We calculated the minimum direct gap and volume per atom of 15 crystals of three elements with r2SCAN, using VASP, and the results are collected in the table.

```
crystal    structure  minimum direct gap (eV)  volume per atom (Å³)
Ga2CdTe4         I-4                      1.6                  32.8
Ba3SnS4        Pm-3m                      1.2                  31.6
Rb2SnCl6       Fm-3m                      3.1                  29.1
Ge8Te5Se3         Cm                      0.5                  26.3
Na3TaS4        I-43m                      2.5                  22.8
ZnSnP2         I-42d                      1.3                  22.6
CdZnS2           R3m                      1.8                  22.4
Li7TaAs4        C2/c                      2.1                  18.5
SrZrO3        I4/mcm                      4.3                  14.0
HfSiC2           R3m                      1.6                  13.1
SrTiO3          Amm2                      2.7                  12.0
AlInO3      P6_3/mmc                      3.3                  10.9
GaAlN2         P-6m2                      2.4                  10.5
Mg5Zn2O7        Immm                      3.5                   9.4
Mg5ZnO6         Cmmm                      4.8                   9.3
```

- If we compare the minimum direct gap with the volume per atom, the one generally rises as the other falls, though not in every case.
- One exception is Rb2SnCl6 compared with HfSiC2. Although the minimum direct gap of Rb2SnCl6 is larger, at 3.1 eV against 1.6 eV, its volume per atom of 29.1 Å³ is larger than the 13.1 Å³ of HfSiC2.
- No crystal in the table exceeds Ga2CdTe4 in volume per atom, which reaches 32.8 Å³ there, and none falls below Mg5ZnO6, at 9.3 Å³.
- Averaged over the 5 crystals that contain oxygen, the volume per atom comes to 11.1 Å³. For the remaining crystals the mean is 23.0 Å³.